### Point defects in crystals that contain yttrium and their maximum gap near the Fermi level and maximum atomic spin moment

I ran HSE06 calculations in VASP for 8 point defects in crystals that contain yttrium. The table gives their maximum gap near the Fermi level and maximum atomic spin moment. Before these calculations, the structures were relaxed with r2SCAN.

| crystal | crystal structure | defect | max. gap near the Fermi level (eV) | max. spin moment of an atom (μB) |
|---|---|---|---|---|
| YCuO2 | R-3m | Co-doped, cell of 28 atoms | 2.977 | 2.028 |
| YTaO4 | P2/c | Y-on-Ta antisite, cell of 24 atoms | 3.553 | 0.580 |
| Y2O3 | P-3m1 | 16.7% N | 2.732 | 0.548 |
| YSiTe3 | – | Si-on-Te antisite, sheet, cell of 40 atoms | 1.409 | 0.444 |
| YSc2In3N6 | Cm | Sc vacancy (site 1 of 2), cell of 23 atoms | 0.662 | 0.365 |
| YSc2InN4 | I4/mmm | Y vacancy, cell of 31 atoms | 0.657 | 0.360 |
| YHSe | P-6m2 | Sb-doped, cell of 24 atoms | 1.951 | 0.290 |
| LaYH6O6 | P-6 | Li interstitial, cell of 29 atoms | 3.843 | 0.052 |

The largest maximum gap near the Fermi level belongs to the Li interstitial in LaYH6O6, with 3.843 eV. The smallest belongs to the Y vacancy in YSc2InN4, with 0.657 eV. In this set, the maximum gap near the Fermi level doesn't follow the maximum atomic spin moment in any clear direction. The mean maximum gap near the Fermi level is 3.276 eV for the 4 crystals that contain oxygen. It is 1.170 eV for all others.